### Calculated electron affinity and ionisation energy of sheets that contain selenium

For 15 sheets that contain selenium, electron affinity and ionisation energy were calculated with LDA in GPAW and are tabulated below. Relaxation of the structures was done earlier with PBE+D3(BJ).

```
crystal                       form  electron affinity (eV)  ionisation energy (eV)
SnSe2                     2 layers                    5.63                     6.1
TiSn3Se8                  2 layers                    5.95                     6.0
GeSnSe2S2                 2 layers                    5.91                     6.0
ZrSeS                 single layer                    5.48                     5.9
ZrSn2Se6                  2 layers                    5.83                     5.9
Y2Te2Se    turned 180°, Te over Te                    5.30                     5.9
GaInSe2               single layer                    4.32                     5.8
ZrTiSnSe6             single layer                    5.61                     5.7
ZrSe2                     4 layers                    5.57                     5.7
ZrHfSe4               single layer                    5.38                     5.7
HfSe2      turned 180°, Se over Se                    5.42                     5.6
MoSe2                     3 layers                    4.35                     5.2
ScGeSbSe4  turned 180°, Se over Sb                    5.11                     5.2
P2Se3                     3 layers                    3.68                     5.2
WMoSe4                    4 layers                    4.30                     5.1
```

- Where the ionisation energy is higher, the electron affinity is usually larger too.
- One case against the tendency is Y2Te2Se versus ZrTiSnSe6: ionisation energy 5.9 eV against 5.7 eV, but electron affinity 5.30 eV against 5.61 eV, so the electron affinity of Y2Te2Se is smaller.
- Values of electron affinity run from 3.68 eV (P2Se3) up to 5.95 eV (TiSn3Se8).